Crystals that contain selenium: formation energy, Poisson's ratio, elastic constant C11 and bulk modulus

This table gathers calculated formation energy, Poisson's ratio, elastic constant C11 and bulk modulus for 13 crystals that contain selenium. The calculations were done in VASP 6.6.1 with PBEsol.

```
crystal      structure  formation energy (eV/atom)  Poisson's ratio  C11 (GPa)  bulk modulus (GPa)
LaTlSe2           R-3m                      −1.394           0.2791      70.41               40.50
Hg5TeSeS3          R3m                      −0.149           0.3777      72.34               52.73
Mg2SeS            P3m1                      −1.307           0.3612      76.43               52.68
ZnHgSe2           P3m1                      −0.396           0.3475      77.35               55.67
Zn3CdSe4         P-43m                      −0.627           0.3272      80.39               60.90
Hg2SeS             R3m                      −0.180           0.3770      80.39               55.19
TlCu2Se2        I4/mmm                      −0.239           0.3126      82.57               46.37
Zn3Cd2Se2S3        R3m                      −0.658           0.3423      95.63               65.20
Zn3CdSeS3         P3m1                      −0.711           0.3323     104.31               69.20
Zn4Se3S          P-4m2                      −0.696           0.3103     117.18               68.64
Zn2SeO           P-4m2                      −0.956           0.3543     159.26               92.54
WSe3         ReO3 type                       0.245           0.3328     188.68               83.92
OsSe2             Pa-3                      −0.248           0.2383     385.63              181.84
```

The elastic constant C11 and the bulk modulus mostly rise together here. Not every pair fits. TlCu2Se2 has an elastic constant C11 of 82.57 GPa and ZnHgSe2 one of 77.35 GPa, so the elastic constant C11 of TlCu2Se2 is higher, but the bulk modulus of TlCu2Se2 is lower: 46.37 GPa, compared with 55.67 GPa for ZnHgSe2. Of the crystals in the table, OsSe2 has the highest elastic constant C11, at 385.63 GPa, and LaTlSe2 has the lowest elastic constant C11, at 70.41 GPa.